For 9 films that contain selenium, the electron affinity and ionisation energy were calculated with PBEsol, using SIESTA, and are summarised in the table. All calculations were performed on structures relaxed with HSE06.

```
crystal            crystal structure    film  electron affinity (eV)  ionisation energy (eV)
MgZnSe2(110)                   I-42d   4.1 Å                   3.171                    6.28
Mg6Se5S(010)                    C2/m   5.7 Å                   4.348                    4.46
Pb5Te3Se2(11-20)                R-3m   4.5 Å                   3.411                    4.79
Zn4CdTeSe4(11-20)                R3m   4.1 Å                   3.240                    5.90
HfCu2Se3(110)                   C2/m   7.5 Å                   4.050                    5.35
Sr5TeSe4(001)                   I4/m  12.6 Å                   1.953                    4.39
Ag2SiSe3(100)                 Cmc2_1  12.0 Å                   4.084                    5.32
Zn3Hg2Se5(100)                  Imm2   8.2 Å                   4.254                    5.68
MgSn2Pb2Se5(010)                Imm2  12.0 Å                   3.534                    4.23
```

The electron affinity and the ionisation energy do not appear to be related in any clear way here.